Here I collect 13 crystals that contain cobalt together with their Young's modulus and volume per atom. All values come from my own MACE-MPA-0 calculations in MACE.

<table>
<tr><th>crystal</th><th>structure</th><th>Young's modulus (GPa)</th><th>volume per atom (Å³)</th></tr>
<tr><td>Al8Co3Ni2Cu3</td><td>Pmm2</td><td>182.2</td><td>12.21</td></tr>
<tr><td>Co2IrRuSi8</td><td>Pmmm</td><td>94.4</td><td>14.08</td></tr>
<tr><td>CoPt</td><td>WC type</td><td>248.0</td><td>13.71</td></tr>
<tr><td>MnCoIrGe</td><td>F-43m</td><td>132.7</td><td>13.20</td></tr>
<tr><td>Fe5Co3Pt2</td><td>P4/mmm</td><td>220.4</td><td>12.65</td></tr>
<tr><td>CoRhRu</td><td>P3m1</td><td>368.4</td><td>13.19</td></tr>
<tr><td>CdCoO2</td><td>R3m</td><td>60.8</td><td>14.42</td></tr>
<tr><td>Fe3CoB2</td><td>Fmm2</td><td>374.9</td><td>8.91</td></tr>
<tr><td>MnCoSn2</td><td>P2/m</td><td>143.8</td><td>18.08</td></tr>
<tr><td>Mn4CoP</td><td>P4/mcc</td><td>165.0</td><td>11.08</td></tr>
<tr><td>Al4CdCo</td><td>Pmma</td><td>84.4</td><td>16.48</td></tr>
<tr><td>AlFeCo2</td><td>P4/mmm</td><td>271.1</td><td>11.74</td></tr>
<tr><td>Co2NiIrGe4</td><td>Pm</td><td>164.8</td><td>14.10</td></tr>
</table>

At one end of the range in volume per atom stands MnCoSn2 with 18.08 Å³, at the other Fe3CoB2 with 8.91 Å³. If I compare two crystals from the table, the one with the larger volume per atom more often than not has the lower Young's modulus.

I would point to CoRhRu and Mn4CoP as a case that goes against this. Although CoRhRu has the larger volume per atom (13.19 Å³, compared with 11.08 Å³), its Young's modulus (368.4 GPa) is higher than that of Mn4CoP (165.0 GPa). The volume per atom hardly separates MnCoIrGe from CoRhRu, at 13.20 Å³ and 13.19 Å³, while the Young's modulus does, at 132.7 GPa and 368.4 GPa. Of the crystals in the table, 3 contain iron. Their mean volume per atom is 11.10 Å³, against 14.05 Å³ for the remaining ones.